## Band gap, mean nearest-neighbour distance and ionisation energy in a set of films with (11-20) faces that contain arsenic

This section reports calculated band gap, mean nearest-neighbour distance and ionisation energy for 10 films with (11-20) faces that contain arsenic. All values come from r2SCAN calculations carried out in VASP.

```
crystal	crystal structure	film	band gap (eV)	mean nearest-neighbour distance (Å)	ionisation energy (eV)
Ga3AlAs4(11-20)	P3m1	4.0 Å	2.1	2.39	5.808
PdAs2O6(11-20)	P-31m	4.9 Å	2.0	1.78	7.640
Ga3In2SbAs4(11-20)	R3m	4.2 Å	1.7	2.46	5.344
MgCdAsCl(11-20)	P3m1	4.4 Å	1.7	2.46	5.601
InAs(11-20)	wurtzite	10.7 Å	1.1	2.63	5.247
In5Sb3As2(11-20)	R3m	9.0 Å	1.0	2.73	4.913
BaAgAs(11-20)	P6_3/mmc	4.6 Å	1.0	2.78	3.445
AlGaAsN(11-20)	R3m	7.1 Å	0.8	2.00	5.224
GaIn2Sb2As(11-20)	P3m1	6.6 Å	0.5	2.65	4.906
SrAgAs(11-20)	P6_3/mmc	6.7 Å	0.1	2.75	4.081
```

The mean nearest-neighbour distance ranges from 1.78 Å for PdAs2O6(11-20) up to 2.78 Å for BaAgAs(11-20). As a rule, though not without exceptions, the crystals with a higher ionisation energy are those with a smaller mean nearest-neighbour distance. One departure from the trend involves MgCdAsCl(11-20) and AlGaAsN(11-20). The ionisation energy is 5.601 eV for MgCdAsCl(11-20) and 5.224 eV for AlGaAsN(11-20), whereas the mean nearest-neighbour distance is 2.46 Å and 2.00 Å respectively, so the mean nearest-neighbour distance of MgCdAsCl(11-20) is larger despite its higher ionisation energy. InAs(11-20) and AlGaAsN(11-20) are practically level in ionisation energy, with 5.247 eV and 5.224 eV, yet their mean nearest-neighbour distance differs clearly, being 2.63 Å for the former and 2.00 Å for the latter.